The following values of Debye temperature, Young's modulus, volume per atom and Poisson's ratio were obtained by calculation for 9 crystals of space group Im-3m. All calculations used PBE as implemented in VASP.

\begin{tabular}{lrrrr}
\hline
crystal & elastic Debye temperature (K) & Young's modulus (GPa) & volume per atom (Å³) & Poisson's ratio \\
\hline
Al4Co3Rh & 578.1 & 268 & 12.1 & 0.2552 \\
Al4RhRu3 & 508.7 & 269 & 13.5 & 0.2786 \\
Al3Ru4Ge & 492.8 & 275 & 13.6 & 0.2839 \\
AlRu4Ge3 & 394.2 & 209 & 13.8 & 0.3362 \\
Sc4AlRu3 & 391.4 & 148 & 17.2 & 0.3050 \\
Li4MgHg3 & 188.3 & 42 & 18.5 & 0.2730 \\
Sc4Al3Ru & 462.8 & 139 & 18.6 & 0.2527 \\
AgSe3 & 251.6 & 77 & 21.6 & 0.3156 \\
Cs4I3Br & 105.4 & 14 & 49.0 & 0.2672 \\
\hline
\end{tabular}

The largest volume per atom in the table is that of Cs4I3Br, at 49.0 Å³, and the smallest is that of Al4Co3Rh, at 12.1 Å³. As a tendency, the crystals whose Young's modulus is higher show a smaller volume per atom. Compared with Al4Co3Rh, Al3Ru4Ge has a higher Young's modulus, 275 GPa against 268 GPa. Its volume per atom, however, is larger: 13.6 Å³ against 12.1 Å³. For the 6 entries that contain aluminium, the mean volume per atom comes to 14.8 Å³. The rest of the table averages 29.7 Å³.